Density of states near the Fermi level and defect formation energy across a set of point defects in crystals that contain antimony

These 10 point defects in crystals that contain antimony are listed with their density of states near the Fermi level and defect formation energy, which we calculated with PBEsol in VASP.

| crystal | crystal structure | defect | DOS within 0.4 eV of the Fermi level (states/eV per atom) | defect formation energy (eV) |
|---|---|---|---|---|
| Ga2SbAs | R3m | As interstitial, cell of 29 atoms | 0.13 | 2.33 |
| GaIn2Sb3 | P3m1 | Li interstitial, cell of 25 atoms | 0.14 | -0.32 |
| GaIn3Sb4 | R3m | In-on-Sb antisite (site 4 of 4), cell of 32 atoms | 0.17 | 1.20 |
| AlInSbN | R3m | Sb vacancy, cell of 27 atoms | 0.21 | 0.33 |
| ZnSnSbAs | R3m | Sb vacancy, cell of 27 atoms | 0.23 | 1.09 |
| Li3Sb | Cu3Au type | Li-on-Sb antisite, cell of 32 atoms | 0.30 | -1.23 |
| InAu2Sn2Sb | P-4m2 | Sn-on-Sb antisite, cell of 24 atoms | 0.41 | -0.29 |
| In4SbAs2P | Cmmm | P interstitial, cell of 33 atoms | 0.41 | 0.73 |
| MnIrSb | half-Heusler | Ir-on-Mn antisite, cell of 24 atoms | 0.49 | 0.99 |
| La4Sb3 | I-43d | B interstitial, cell of 29 atoms | 0.80 | 1.47 |

Plot defect formation energy against density of states near the Fermi level for this set and you get a scatter without an obvious trend. All defects here are neutral. Their energies are for atoms exchanged with the pure elements.